**Crystals of space group Immm that contain carbon: lattice parameter a, lattice parameter b and Debye temperature**

The table below lists the lattice parameter a, lattice parameter b and Debye temperature of 14 crystals of space group Immm that contain carbon, as calculated with PET-MAD-S 1.6 in UPET.

| crystal | a (Å) | b (Å) | elastic Debye temperature (K) |
|---|---|---|---|
| HfTa2C3 | 3.1914 | 4.513 | 474.4 |
| Hf3CN2 | 3.2254 | 4.564 | 493.7 |
| Ta2NbC3 | 3.1610 | 4.466 | 498.5 |
| Hf2TaC3 | 3.2344 | 4.568 | 504.1 |
| Hf2VCN2 | 3.1564 | 4.396 | 522.0 |
| TaNb2C3 | 3.1718 | 4.478 | 525.1 |
| ZrHf4C5 | 3.2931 | 4.656 | 547.2 |
| Ta2VC3 | 3.0897 | 4.386 | 552.4 |
| TaV2C3 | 3.0217 | 4.294 | 589.5 |
| HfTi2CN2 | 3.0813 | 4.422 | 671.0 |
| Nb2VC3 | 3.1055 | 4.405 | 707.9 |
| NbV2C3 | 3.0279 | 4.310 | 728.1 |
| TiV2C3 | 2.9718 | 4.210 | 857.6 |
| Ti2VC3 | 3.0276 | 4.284 | 868.0 |

The Debye temperature is highest for Ti2VC3, at 868.0 K, and lowest for HfTa2C3, at 474.4 K. The Debye temperature and the lattice parameter a tend to move in opposite directions: where the Debye temperature is higher, the lattice parameter a is usually smaller. An exception is ZrHf4C5. Its Debye temperature of 547.2 K exceeds the 498.5 K of Ta2NbC3, but its lattice parameter a, 3.2931 Å, is larger than that of Ta2NbC3, 3.1610 Å.